In this table you will find 10 crystals of space group R3m. I computed their formation energy, mean nearest-neighbour distance and density with MACE-MPA-0+D3(BJ), running MACE.

```
crystal    formation energy (eV/atom)  mean nearest-neighbour distance (Å)  density (g/cm³)
GeSnP2                         0.1078                                 2.40             4.19
AlInP2                        −0.3505                                 2.41             3.69
Al2TeSe                       −0.4543                                 2.54             3.97
In8Se7S                       −0.5160                                 2.63             5.21
ScInN2                        −0.8804                                 2.11             5.18
Sc2TeSe2                      −1.5210                                 2.73             5.13
MgZn3CdO5                     −1.7121                                 2.00             5.32
BaYbPBr                       −1.7392                                 3.04             5.65
InGaZnO4                      −1.8516                                 2.00             6.21
Ca2ZrSnO6                     −2.8801                                 2.10             4.60
```

Where the formation energy is higher, the density is mostly lower. Compare In8Se7S and Ca2ZrSnO6. The formation energy is −0.5160 eV/atom for In8Se7S and −2.8801 eV/atom for Ca2ZrSnO6, the density 5.21 g/cm³ and 4.60 g/cm³. Here the crystal with the higher formation energy has the higher density, contrary to the trend. I find the highest density for InGaZnO4, at 6.21 g/cm³, and the lowest for AlInP2, at 3.69 g/cm³.